The table lists minimum direct gaps for 8 crystals with the half-Heusler structure that contain silicon, calculated with G0W0@PBEsol in VASP. Before these runs, each structure was relaxed with PBEsol. Mean atomic mass is not a calculated result. It follows from the formula.

```
crystal	minimum direct gap (eV)	mean atomic mass (u)
ZrPtSi	2.4	105
HfPdSi	2.0	104
ZrPdSi	1.8	75
TiPtSi	2.4	90
VCoSi	1.7	46
HfPtSi	2.6	134
TiPdSi	2.0	61
HfNiSi	1.8	88
```

Minimum direct gap spans from 1.7 eV for VCoSi to 2.6 eV for HfPtSi. A higher mean atomic mass generally goes with a larger minimum direct gap here, though not in every case.

HfNiSi and TiPdSi go against this: HfNiSi has the higher mean atomic mass (88 u against 61 u) but the smaller minimum direct gap (1.8 eV against 2.0 eV). The 3 crystals that contain platinum have a mean minimum direct gap of 2.5 eV, the rest 1.9 eV. TiPdSi 2.0 eV, ZrPdSi 1.8 eV, HfPdSi 2.0 eV: going down the group, minimum direct gap shows no steady trend.